Below, 13 films with (110) faces with their mean nearest-neighbour distance, ionisation energy and electron affinity, each value calculated at the LDA level in CP2K.

```
crystal            crystal structure                    film  mean nearest-neighbour distance (Å)  ionisation energy (eV)  electron affinity (eV)
MgO(110)                 zinc blende                   8.0 Å                                1.920                    5.44                    2.93
ZrO2(110)                   I4_1/amd                   5.7 Å                                1.950                    6.99                    3.12
AlN(110)                 zinc blende                   6.2 Å                                1.804                    5.96                    3.27
ZnTe(110)                zinc blende                   8.6 Å                                2.568                    5.25                    3.27
InBi(110)                zinc blende                   9.5 Å                                2.865                    4.37                    4.08
AlAgSe2(110)                   I-42d                  10.4 Å                                2.402                    5.85                    4.18
In2SbAs(110)                   I-42d                  11.2 Å                                2.657                    4.79                    4.19
InAs(110)                zinc blende                  10.8 Å                                2.606                    4.93                    4.32
GaAgSe2(110)                   I-42d                   8.4 Å                                2.411                    5.73                    4.36
CdGeAs2(110)                   I-42d                  16.8 Å                                2.451                    5.00                    4.43
GaP(110)                 zinc blende                  11.5 Å                                2.321                    5.41                    4.44
BP(110)                  zinc blende                  12.8 Å                                1.919                    5.66                    5.34
Ti3Sn3Te2S10(110)                  –  8 Å, Te at the surface                                2.399                    5.74                    5.66
```

Sorting by mean nearest-neighbour distance roughly reverses the order by ionisation energy, with a larger mean nearest-neighbour distance usually meaning a lower ionisation energy. Compare AlAgSe2(110) with MgO(110): mean nearest-neighbour distance 2.402 Å against 1.920 Å, so AlAgSe2(110) has the larger mean nearest-neighbour distance. Its ionisation energy, 5.85 eV, is still higher than the 5.44 eV of MgO(110). With mean nearest-neighbour distance at 1.920 Å and 1.950 Å, MgO(110) and ZrO2(110) are almost equal there, yet their ionisation energy differs: 5.44 eV against 6.99 eV.